Calculated volume per atom, formation energy and maximum zone-centre phonon frequency without LO shift for a set of crystals of space group P4mm

This screening covered 12 crystals of space group P4mm. Their volume per atom, formation energy and maximum zone-centre phonon frequency without LO shift were computed with SevenNet-0 in SevenNet and are collected in the table.

| crystal | volume per atom (Å³) | formation energy (eV/atom) | max. phonon at Γ, no LO shift (cm⁻¹) |
|---|---|---|---|
| Sr2HfTiO6 | 13.31 | -3.28 | 752 |
| CaZrO3 | 14.93 | -3.16 | 590 |
| MgTiO3 | 12.98 | -2.77 | 828 |
| PbZrO3 | 15.23 | -2.46 | 534 |
| Y3Sc2GaN6 | 13.05 | -1.47 | 694 |
| HfSi3CN3 | 9.54 | -0.40 | 875 |
| SrCaCu2Bi4 | 27.62 | -0.37 | 142 |
| CaZrIn3Sn3 | 25.37 | -0.30 | 150 |
| Ga4NiCu4Pt | 13.64 | -0.17 | 242 |
| TaW2Mo | 16.60 | -0.15 | 160 |
| Co3Ni3Mo2 | 11.79 | -0.13 | 252 |
| Mn3Fe3Ni2 | 10.82 | 0.03 | 326 |

On the whole, the higher the maximum zone-centre phonon frequency without LO shift, the smaller the volume per atom. Sr2HfTiO6 goes against the trend when set beside Mn3Fe3Ni2. Its maximum zone-centre phonon frequency without LO shift is higher, 752 cm⁻¹ against 326 cm⁻¹, while its volume per atom is larger, 13.31 Å³ against 10.82 Å³. Averaged over the 4 crystals that contain oxygen, the maximum zone-centre phonon frequency without LO shift is 676 cm⁻¹. For the remaining crystals the mean is 355 cm⁻¹.